Computed density and mean nearest-neighbour distance across crystals that contain bromine

None of the values below were measured. The density and mean nearest-neighbour distance of these 19 crystals that contain bromine were calculated with SevenNet-0 in SevenNet 0.13.0. The mean atomic mass is not a result of the calculations. It follows directly from the chemical formula.

<table>
<tr><th>crystal</th><th>density (g/cm³)</th><th>mean nearest-neighbour distance (Å)</th><th>mean atomic mass (u)</th></tr>
<tr><td>PbBr2 (rutile)</td><td>5.070</td><td>3.06</td><td>122.3</td></tr>
<tr><td>CsRb3I2Br2 (I4/mmm)</td><td>3.310</td><td>3.63</td><td>100.4</td></tr>
<tr><td>Cs3Mg3BrCl8 (Cm)</td><td>3.154</td><td>2.77</td><td>55.7</td></tr>
<tr><td>Rb2BrF (P4/mbm)</td><td>3.470</td><td>2.96</td><td>67.5</td></tr>
<tr><td>Cs3PBr6 (Fm-3m)</td><td>3.578</td><td>2.97</td><td>90.9</td></tr>
<tr><td>Li5Br4F (I4/mmm)</td><td>3.071</td><td>2.40</td><td>37.3</td></tr>
<tr><td>Ag2BrCl (P4/mmm)</td><td>5.778</td><td>2.83</td><td>82.8</td></tr>
<tr><td>Cs2SeBr6 (Fm-3m)</td><td>4.025</td><td>2.89</td><td>91.6</td></tr>
<tr><td>CsPbBr3 (Pnma)</td><td>4.723</td><td>3.15</td><td>116.0</td></tr>
<tr><td>Ag4BrCl3 (Pm-3m)</td><td>5.577</td><td>2.84</td><td>77.2</td></tr>
<tr><td>Ca6As2Br3Cl3 (P-4m2)</td><td>3.025</td><td>2.89</td><td>52.6</td></tr>
<tr><td>AgBr (rock salt)</td><td>6.215</td><td>2.93</td><td>93.9</td></tr>
<tr><td>Rb2SrPbBr6 (P2_1/c)</td><td>3.925</td><td>3.14</td><td>94.5</td></tr>
<tr><td>CsRb2Sn3Br9 (P-3m1)</td><td>3.777</td><td>3.17</td><td>91.9</td></tr>
<tr><td>Ni2BrN (P-6m2)</td><td>6.979</td><td>2.23</td><td>52.8</td></tr>
<tr><td>Y4BrCl3O4 (I4mm)</td><td>4.130</td><td>2.53</td><td>50.5</td></tr>
<tr><td>La2C2BrN4Cl (P-1)</td><td>4.688</td><td>1.87</td><td>47.3</td></tr>
<tr><td>Mg8As4Br3Cl (R-3m)</td><td>3.512</td><td>2.76</td><td>48.1</td></tr>
<tr><td>Cd2AsBr (P3m1)</td><td>4.712</td><td>2.67</td><td>94.9</td></tr>
</table>

By and large, the higher the mean atomic mass, the larger the mean nearest-neighbour distance. Cd2AsBr and Rb2BrF go against this tendency. Cd2AsBr has the higher mean atomic mass (94.9 u against 67.5 u), yet its mean nearest-neighbour distance is smaller than that of Rb2BrF: 2.67 Å compared with 2.96 Å. CsRb3I2Br2 tops the list for mean nearest-neighbour distance with 3.63 Å, while La2C2BrN4Cl comes last with 1.87 Å.